### Exercise: density of states near the Fermi level and work function across films with (100) faces that contain silicon

The table below lists the calculated density of states near the Fermi level and work function of 10 films with (100) faces that contain silicon, obtained with rev-vdW-DF2 in CP2K. The crystal structures used here had previously been relaxed with PBEsol.

```
crystal           crystal structure                     film  DOS within 0.2 eV of the Fermi level (states/eV per atom)  work function (eV)
Si2GeSnC2(100)                 Imm2                    9.3 Å                                                       0.24               4.499
PdSi(100)                      Pnma                   11.1 Å                                                       0.37               5.056
ZrPtSi2(100)                 Pmn2_1                    8.1 Å                                                       0.38               4.390
Si3Ge2C(100)                  I-4m2                    5.4 Å                                                       0.43               5.155
W2MoSi6(100)                   C2/m                    5.9 Å                                                       0.45               5.122
ZrTiSi2(100)                 Pmn2_1                    7.4 Å                                                       0.60               3.973
IrSi(100)                      Pnma                   11.1 Å                                                       0.61               5.223
TiNbSi4(100)                   Amm2                    5.3 Å                                                       0.68               4.801
Hf2TaSi2(100)                     –  14 Å, Hf at the surface                                                       0.70               4.198
Hf3Ta2NbSi4(100)                  –  14 Å, Nb at the surface                                                       0.75               4.541
```

For this set, knowing density of states near the Fermi level tells us little about work function. The density of states near the Fermi level ranges from 0.24 states/eV per atom for Si2GeSnC2(100) up to 0.75 states/eV per atom for Hf3Ta2NbSi4(100).